### Worked example: defect formation energy, maximum atomic spin moment and gap between filled and empty levels of point defects in crystals that contain silicon

We start from 9 point defects in crystals that contain silicon. For each of them the table gives the defect formation energy, maximum atomic spin moment and gap between filled and empty levels, calculated at the r2SCAN level with GPAW.

| crystal | crystal structure | defect | defect formation energy (eV) | max. spin moment of an atom (μB) | gap between filled and empty levels (eV) |
|---|---|---|---|---|---|
| Si3SnO8 | Immm | Si vacancy (site 1 of 2), cell of 35 atoms | 14.420 | 0.39 | 0.00 |
| SiO2 | C2 | H interstitial, cell of 25 atoms | 2.267 | 0.26 | 4.88 |
| Al2SiO5 | P-1 | Al-on-Si antisite (site 1 of 2), cell of 32 atoms | 2.456 | 0.21 | 0.00 |
| Si4GeSnN8 | Pm | N vacancy (site 7 of 8), cell of 27 atoms | 1.897 | 0.21 | 0.23 |
| HfTi2Si3C6 | P31m | Ti vacancy, cell of 35 atoms | 7.867 | 0.19 | 0.00 |
| Zn4Si3GeN8 | P1 | N vacancy (site 2 of 8), cell of 31 atoms | 4.298 | 0.16 | 0.66 |
| SiC | zinc blende | Si vacancy, cell of 31 atoms | 7.952 | 0.16 | 0.00 |
| Zr3Si3N8 | R3 | N vacancy (next to 2 Si), cell of 27 atoms | 3.736 | 0.11 | 0.66 |
| Si11Ge3 | Cm | Ge vacancy (site 3 of 3), cell of 55 atoms | 3.867 | 0.00 | 0.07 |

Of the crystals in the table, the Si vacancy in Si3SnO8 has the largest maximum atomic spin moment, 0.39 μB, and the Ge vacancy in Si11Ge3 has the smallest, 0.00 μB. In this table the gap between filled and empty levels and the maximum atomic spin moment show no clear relation to each other. Averaged over the 3 crystals that contain oxygen, the maximum atomic spin moment is 0.29 μB. For the remaining crystals the average is 0.14 μB. Each defect is neutral, and its energy is taken with the pure elements as the source and sink of atoms.